**Computed lattice parameter a and density for a set of crystals with the rutile structure**

This section turns to 8 crystals with the rutile structure, whose lattice parameter a and density were computed with SevenNet-l3i5 as implemented in SevenNet and are listed in the table that follows. The column of mean atomic masses stands apart from the rest, as these values follow from the formula rather than from the calculations.

| crystal | a (Å) | mean atomic mass (u) | density (g/cm³) |
|---|---|---|---|
| OsSe2 | 5.733 | 116 | 9.30 |
| OsS2 | 5.433 | 85 | 8.08 |
| OsO2 | 4.521 | 74 | 11.21 |
| TeO2 | 5.092 | 53 | 5.97 |
| CdF2 | 5.206 | 50 | 5.18 |
| ZrO2 | 4.934 | 41 | 5.12 |
| GeO2 | 4.480 | 35 | 5.95 |
| NiF2 | 4.703 | 32 | 4.66 |

As a rough tendency, rather than a strict rule, the lattice parameter a is larger for those crystals whose mean atomic mass is higher. An exception can be seen in OsO2 compared with CdF2, since OsO2 has a higher mean atomic mass (74 u as opposed to 50 u) but a smaller lattice parameter a (4.521 Å as opposed to 5.206 Å).

The series OsO2 4.521 Å, OsS2 5.433 Å, OsSe2 5.733 Å replaces one element by its heavier counterparts in the same group, and with each replacement the lattice parameter a increases. Of all the crystals listed, OsSe2 shows the largest lattice parameter a (5.733 Å), while the smallest lattice parameter a belongs to GeO2 (4.480 Å). The mean lattice parameter a is 4.757 Å among the 4 crystals that contain oxygen and 5.269 Å among those that do not.